The table below lists the minimum direct gaps of 9 crystals that contain chlorine, as calculated with r2SCAN+D3(BJ) in VASP. Structural relaxation was carried out beforehand, with PBE+D3(BJ). The mean atomic mass is not a result of the calculations. It follows directly from the chemical formula.

| crystal | structure | mean atomic mass (u) | minimum direct gap (eV) |
|---|---|---|---|
| BeCl2 | Ibam | 26.6 | 7.4 |
| MgCl2 | CdI2 type | 31.7 | 6.4 |
| CdCl2 | R-3m | 61.1 | 4.2 |
| CdCl2 | P-4m2 | 61.1 | 3.5 |
| Mg3Ga2Cl2O5 | I4/mmm | 30.3 | 2.8 |
| LiICl2 | R-3m | 51.2 | 2.2 |
| CdHg3Cl8 | P-42m | 83.1 | 2.2 |
| Ag4I3Cl | P3m1 | 106.0 | 1.5 |
| In2NCl | R3m | 69.8 | 0.9 |

As the minimum direct gap increases, the mean atomic mass mostly decreases. Compare CdCl2 (R-3m) with Mg3Ga2Cl2O5. The minimum direct gap is larger for CdCl2 (R-3m) (4.2 eV, against 2.8 eV), while the mean atomic mass of CdCl2 (R-3m) is higher (61.1 u, against 30.3 u). Of the crystals listed, BeCl2 has the largest minimum direct gap, 7.4 eV, and In2NCl the smallest, 0.9 eV.